### Lattice parameter b and degree of spin polarisation near the Fermi level of crystals of space group Pmmm, calculated

The table below lists lattice parameter b and degree of spin polarisation near the Fermi level for 6 crystals of space group Pmmm. All values were calculated with LDA in VASP 6.6.1.

```json
[
  {"crystal": "FeNi3", "b (Å)": 3.4623, "degree of spin polarisation (%)": 53},
  {"crystal": "MnFeCo3Pt3", "b (Å)": 3.6364, "degree of spin polarisation (%)": 18},
  {"crystal": "Mn2NiAuO4", "b (Å)": 4.1642, "degree of spin polarisation (%)": 19},
  {"crystal": "MnFeCo3Pd3", "b (Å)": 3.6419, "degree of spin polarisation (%)": 0},
  {"crystal": "MnFeCo3Ni3", "b (Å)": 3.4702, "degree of spin polarisation (%)": 21},
  {"crystal": "Fe2CoNi", "b (Å)": 3.4347, "degree of spin polarisation (%)": 36}
]
```

The degree of spin polarisation near the Fermi level of FeNi3 is the highest in the set (53 %). The degree of spin polarisation near the Fermi level of MnFeCo3Pd3 is the lowest (0 %). Crystals with a larger lattice parameter b mostly have a lower degree of spin polarisation near the Fermi level.

The trend fails for FeNi3 and Fe2CoNi. Of the two, FeNi3 has the larger lattice parameter b, at 3.4623 Å against 3.4347 Å. Yet its degree of spin polarisation near the Fermi level of 53 % is higher than the 36 % of Fe2CoNi. With 3.4623 Å and 3.4702 Å, FeNi3 and MnFeCo3Ni3 match in lattice parameter b. In degree of spin polarisation near the Fermi level they differ, at 53 % and 21 %. Moving down the group in MnFeCo3Ni3 21 %, MnFeCo3Pd3 0 %, MnFeCo3Pt3 18 %, the degree of spin polarisation near the Fermi level shows no steady trend.